## Table of bulk modulus, minimum optical phonon frequency, shear modulus and density for crystals that contain lead

We have now calculated the bulk modulus, minimum optical phonon frequency, shear modulus and density for 16 crystals that contain lead, using PET-OMat-S+D3(BJ) in UPET 0.3.1, and the results are collected in the table.

```
crystal              bulk modulus (GPa)  min. optical phonon at Γ (cm⁻¹)  shear modulus (GPa)  density (g/cm³)
Cs2SnPbBr6 (P4/m)                    21                              −29                  7.7              4.5
Cs2ZnPbBr6 (I4/m)                    25                               12                  7.2              4.9
HgPbSe2 (P3m1)                       27                               14                  6.8              7.4
CdPbI4 (P3m1)                        15                               16                  7.0              6.0
CsNaPb2Cl6 (P4/mmm)                  20                               17                 10.1              3.5
CdPbTe2 (R3m)                        17                               19                  7.8              6.3
CsRbPb2Cl6 (Pmn2_1)                  18                               21                  8.1              4.4
HgPbTe2 (R3m)                        20                               21                  7.2              7.4
Cd3PbSe4 (Cm)                        32                               26                  9.7              6.2
TiPbI6 (R3)                          12                               28                  6.7              5.5
TiPbCl6 (R3)                         13                               38                  5.8              3.5
Ga2CdPbAs4 (I-42m)                   55                               39                 24.4              6.0
MgPbBr2Cl2 (Cm)                      18                               48                  9.8              4.5
Mg3PbSe4 (P-43m)                     42                               49                  2.5              4.3
BaPb2P2 (P-3m1)                      38                               62                  9.6              6.8
Si3PbC4 (P3m1)                      170                               81                123.5              5.9
```

If we take only the 4 crystals that contain chlorine, their mean density is 4.0 g/cm³, while the rest of the table averages 5.9 g/cm³. Across these crystals, the density does not follow the bulk modulus in any obvious direction. The phonon frequencies below follow the usual convention, with imaginary frequencies listed as negative numbers. A structure with any of these is not stable in this form.